**Point defects in crystals that contain iron compared by substitution energy and maximum atomic spin moment**

This table holds calculated values of substitution energy and maximum atomic spin moment for 10 point defects in crystals that contain iron. The calculations used PBEsol and were run in VASP.

```
crystal    crystal structure                                                                defect  substitution energy (eV)  max. spin moment of an atom (μB)
GaFe3             Cu3Au type  Al-doped, −0.75% biaxial strain in the (001) plane, cell of 32 atoms                     −0.15                               2.3
Fe2Ni              CdI2 type                                            Cu-doped, cell of 27 atoms                      0.34                               2.4
Fe23B6                 Fm-3m                                             C-doped, cell of 29 atoms                      0.79                               2.5
Fe2Co3Ni3              P-4m2                                            Mo-doped, cell of 32 atoms                      0.23                               2.7
FeCo               CsCl type                                            Pt-doped, cell of 32 atoms                     −0.05                               2.7
Fe2SeO                  Cmmm                                            As-doped, cell of 32 atoms                      3.62                               2.8
Fe3Ni13                P-6m2                                            Co-doped, cell of 48 atoms                     −0.01                               2.8
In2FeS4               spinel                                            Br-doped, cell of 28 atoms                     −0.15                               3.1
Fe3O4                  Fd-3m                                            Ni-doped, cell of 28 atoms                      0.41                               3.4
CrFeO3                   R32                                            Mn-doped, cell of 40 atoms                      0.64                               3.5
```

In these data, the maximum atomic spin moment does not follow the substitution energy in any clear way. Averaged over the 3 crystals that contain oxygen, the substitution energy is 1.56 eV. The remaining crystals average 0.14 eV.

Energies below refer to neutral defects, with atoms added or removed by exchange with the pure elements.